For 7 crystals that contain nickel, the volume per atom and density given below were obtained from PBE calculations performed in the unnamed code. Mean atomic masses were determined from the formulas and are not computed results.

```
crystal            volume per atom (Å³)  density (g/cm³)  mean atomic mass (u)
NiCO3 (R-3c)                      9.232             4.27                    24
Ni3P (I-4)                       10.986             7.82                    52
CoNiSi4 (P4/nmm)                 13.025             4.89                    38
Al5Ni3Cu2 (C2/m)                 13.364             5.44                    44
Ni3Cu3Sn2 (Pm)                   13.667             9.18                    76
NiCu2PtSi4 (Pm)                  13.795             7.42                    62
NiS (zinc blende)                16.059             4.69                    45
```

- Ni3Cu3Sn2 has the highest density in the table (9.18 g/cm³), and NiCO3 the lowest density (4.27 g/cm³).
- For the majority of entries, a higher mean atomic mass is accompanied by a higher density.
- The tendency does not hold for NiCu2PtSi4 relative to Ni3P: with 62 u against 52 u, NiCu2PtSi4 has the higher mean atomic mass, but its density of 7.42 g/cm³ is lower than that of Ni3P, 7.82 g/cm³.
- Density equals the mean atomic mass divided by the volume per atom. For NiCu2PtSi4 the heavier atoms are more than offset by the larger volume per atom, 13.795 Å³ against 10.986 Å³ for Ni3P, so NiCu2PtSi4 is the less dense of the two.
- Averaged over the 3 crystals that contain copper, the density is 7.35 g/cm³. For the remaining crystals, the mean is 5.42 g/cm³.